For 7 crystals of space group I2_12_12_1 that contain tin, the lattice parameter a, lattice parameter b and band gap were calculated with r2SCAN using the unnamed plane-wave code, and the results are collected in the following table.

```json
[
  {"crystal": "SiGe2SnC4", "a (Å)": 4.634, "b (Å)": 4.6461, "band gap (eV)": 1.737},
  {"crystal": "Si3Ge4Sn", "a (Å)": 5.681, "b (Å)": 5.6921, "band gap (eV)": 0.572},
  {"crystal": "ZnSnAsP", "a (Å)": 5.740, "b (Å)": 5.7643, "band gap (eV)": 0.754},
  {"crystal": "SiGe2Sn", "a (Å)": 5.845, "b (Å)": 5.8484, "band gap (eV)": 0.386},
  {"crystal": "MgSnAsP", "a (Å)": 5.955, "b (Å)": 6.0270, "band gap (eV)": 1.369},
  {"crystal": "CdSnAsP", "a (Å)": 6.000, "b (Å)": 6.0611, "band gap (eV)": 0.357},
  {"crystal": "SnSeS", "a (Å)": 5.937, "b (Å)": 6.1189, "band gap (eV)": 1.999}
]
```

Of all the entries, CdSnAsP reaches the largest lattice parameter a and SiGe2SnC4 the smallest lattice parameter a, at 6.000 Å and 4.634 Å respectively. Where the lattice parameter a is larger, the lattice parameter b is mostly larger too. Compared with SnSeS, MgSnAsP has the larger lattice parameter a (5.955 Å against 5.937 Å). Even so, its lattice parameter b is smaller: 6.0270 Å against 6.1189 Å. A mean lattice parameter a of 5.387 Å is found for the 3 crystals that contain germanium, compared with 5.908 Å for the others. Whether all of these crystals can actually be made is not shown by calculations of this kind, and some of them exist only on paper.